Density and volume per atom calculated for crystals that contain tantalum

The density and volume per atom shown here were obtained from PBE calculations in the unnamed plane-wave code for 6 crystals that contain tantalum.

\begin{tabular}{lrr}
\hline
crystal & density (g/cm³) & volume per atom (Å³) \\
\hline
HfTa4F (I4/mmm) & 12.11 & 21.1 \\
RbTaTl2 (P6\_3/mmc) & 10.46 & 26.8 \\
TiTa3Ge8 (C222) & 9.88 & 16.4 \\
TaMo4 (Pm-3m) & 9.26 & 20.3 \\
NaTaO (P4/mmm) & 8.44 & 14.4 \\
Ta3NbAl16 (P1) & 5.39 & 16.4 \\
\hline
\end{tabular}

When the crystals were compared, those with a larger volume per atom mostly also had a higher density. RbTaTl2 and HfTa4F went against this. With 26.8 Å³, RbTaTl2 had a larger volume per atom than HfTa4F, which had 21.1 Å³. Even so, the density of RbTaTl2, 10.46 g/cm³, was lower than that of HfTa4F, 12.11 g/cm³.

Each density followed from the mean atomic mass divided by the volume per atom. Since the masses were in u and the volumes in Å³, the values were multiplied by 1.6605 to get g/cm³. Of all the crystals in the table, HfTa4F had the highest density (12.11 g/cm³), and Ta3NbAl16 had the lowest density (5.39 g/cm³).